**Density of states near the Fermi level, mean nearest-neighbour distance and maximum atomic spin moment in a set of films that contain ruthenium**

The table lists the density of states near the Fermi level, mean nearest-neighbour distance and maximum atomic spin moment of 15 films that contain ruthenium. All values were calculated with PBEsol in VASP.

| crystal | crystal structure | film | DOS within 0.2 eV of the Fermi level (states/eV per atom) | mean nearest-neighbour distance (Å) | max. spin moment of an atom (μB) |
|---|---|---|---|---|---|
| V2FeRu(110) | P4/mmm | 4.1 Å | 0.89 | 2.3228 | 0.00 |
| Th2Co3RuAs4(100) | – | 8 Å, Ru at the surface | 0.64 | 2.4347 | 0.28 |
| CoRuSi2(100) | P2_1 | 13.7 Å | 0.52 | 2.3086 | 0.56 |
| TiRuO4(010) | Cmmm | 6.6 Å | 0.69 | 1.8698 | 0.63 |
| CoRu(111) | – | 8 Å, Ru at the surface | 1.53 | 2.4436 | 1.12 |
| ScTaFeRu(110) | P4mm | 4.4 Å | 1.28 | 2.4588 | 1.55 |
| AlCoRu(001) | Cmcm | 6.4 Å | 1.28 | 2.4275 | 1.58 |
| Co3Ni2Ru(110) | Pmmm | 4.1 Å | 1.53 | 2.3895 | 1.73 |
| Co3IrRu(110) | I4mm | 3.7 Å | 1.53 | 2.3555 | 1.79 |
| FeCoRu(001) | – | 12 Å, Ru at the surface | 1.44 | 2.4089 | 2.40 |
| FeRu(001) | Fd-3m | 5.5 Å | 1.65 | 2.4564 | 2.50 |
| FeIrRu(0001) | – | 13 Å, Fe at the surface | 1.23 | 2.6005 | 2.69 |
| Fe2RuPb(110) | Heusler | 6.5 Å | 1.16 | 2.6012 | 2.79 |
| FeRu2Sn(110) | Heusler | 6.5 Å | 1.08 | 2.5812 | 2.96 |
| LaMnRuSi2(100) | I-4m2 | 4.1 Å | 0.92 | 2.4930 | 3.26 |

- LaMnRuSi2(100) has the largest maximum atomic spin moment in the table, at 3.26 μB. V2FeRu(110) has the smallest, at 0.00 μB.
- The table shows a tendency. The maximum atomic spin moment mostly grows with the mean nearest-neighbour distance.
- Th2Co3RuAs4(100) and Co3IrRu(110) form an exception. Th2Co3RuAs4(100) has the larger mean nearest-neighbour distance of the two, with 2.4347 Å against 2.3555 Å. Its maximum atomic spin moment, however, is smaller, with 0.28 μB against 1.79 μB.
- The mean nearest-neighbour distance is almost equal for Th2Co3RuAs4(100) (2.4347 Å) and FeRu(001) (2.4564 Å). The maximum atomic spin moment is not. It is 0.28 μB for Th2Co3RuAs4(100) and 2.50 μB for FeRu(001).